A table of nitrogen-doped crystals that contain oxygen and their change in volume per atom and substitution energy

This table covers 9 nitrogen-doped crystals that contain oxygen. Its columns show the change in volume per atom and substitution energy. Each value is the result of a calculation with PBEsol, done in Quantum ESPRESSO 7.5.

```
crystal,crystal structure,defect,change in volume (%),substitution energy (eV)
MnO,R-3m,"N-doped, cell of 28 atoms",-1.6,2.416
ZnO,P4_2/mnm,"N-doped, cell of 32 atoms",-0.2,4.434
Na2Mn3O7,P-1,"N-doped, cell of 24 atoms",-0.1,3.581
RuO2,rutile,"N-doped, cell of 24 atoms",0.4,2.264
Al6O,R-3m,"N-doped, cell of 28 atoms",0.5,3.289
PbTiO3,Pmm2,"N-doped, +0.75% biaxial strain in the (100) plane, cell of 30 atoms",0.5,4.956
Ba3SrNb2O9,P-3m1,"N-doped, cell of 30 atoms",0.5,5.112
TiO2,P4_2/mnm,"N-doped, cell of 24 atoms",0.7,4.972
ZrSi3O8,C2,"N-doped, cell of 24 atoms",2.0,5.212
```

In most cases, the crystal with the higher substitution energy also has the larger change in volume per atom. Not every crystal fits. N-doped ZnO has a higher substitution energy than N-doped RuO2, 4.434 eV against 2.264 eV. Yet its change in volume per atom is smaller, -0.2 % against 0.4 %. By substitution energy, N-doped Ba3SrNb2O9 and N-doped ZrSi3O8 are almost twins, at 5.112 eV and 5.212 eV. By change in volume per atom they are not. It is 0.5 % for N-doped Ba3SrNb2O9 and 2.0 % for N-doped ZrSi3O8. N-doped ZrSi3O8 has the highest substitution energy in the table, at 5.212 eV. N-doped RuO2 has the lowest, at 2.264 eV.